### Calculated effective hole mass, formation energy, volume per atom and minimum direct gap of crystals that contain scandium

Each of the 18 crystals that contain scandium below is given with its effective hole mass, formation energy, volume per atom and minimum direct gap. These were calculated with optB88-vdW in CP2K 2026.2.

```
crystal,structure,hole mass (mₑ),formation energy (eV/atom),volume per atom (Å³),minimum direct gap (eV)
ScPtSb,half-Heusler,0.19,-1.127,22.007,0.57
Sc2Ge2Te5,Cm,0.24,-0.731,29.996,1.18
CaLuScTe2Se2,P2/m,0.28,-1.687,29.157,0.59
CaYScTe2Se2,P2/m,0.29,-1.731,29.571,0.65
YSc2AlN4,Pmmm,0.38,-1.887,11.613,0.40
YScAlN3,Imm2,0.39,-1.698,11.738,1.21
CaScBiTe2Se2,P2/m,0.42,-1.163,30.408,0.97
Sc2TeSe2,R3m,0.43,-1.614,26.244,1.11
Sc2CdS4,spinel,0.44,-1.854,22.527,0.97
YScAl2N4,P2/m,0.47,-1.618,10.789,0.80
Sc5In2N7,C2/m,0.50,-1.498,11.936,1.00
YScGaN3,Imm2,0.60,-1.340,12.197,1.65
Sc2Ge2Te5,P-3m1,0.74,-0.726,29.736,0.88
ScPbAsI2,P-6m2,0.79,-0.708,41.739,0.90
Sc2AlInN4,P3m1,0.81,-1.360,13.918,1.91
ScInAsCl,R3m,1.25,-1.042,30.065,1.59
ScZnAsSe,R3m,1.61,-0.833,26.339,1.62
ScGaN2,P3m1,2.28,-1.186,13.201,2.11
```

In general, the larger the minimum direct gap, the larger the effective hole mass. This does not hold for Sc2Ge2Te5 (Cm) and YScAl2N4. Sc2Ge2Te5 (Cm) has the larger minimum direct gap of the two, 1.18 eV against 0.80 eV. Its effective hole mass of 0.24 mₑ is smaller than the 0.47 mₑ of YScAl2N4. At 2.11 eV, the minimum direct gap of ScGaN2 is the largest here. The minimum direct gap of YSc2AlN4, 0.40 eV, is the smallest. The minimum direct gap of YScGaN3 (1.65 eV) is close to that of ScZnAsSe (1.62 eV). The effective hole mass, though, is 0.60 mₑ for YScGaN3 and 1.61 mₑ for ScZnAsSe. Of these crystals, 3 contain indium. Their mean minimum direct gap is 1.50 eV, against 1.04 eV for the others.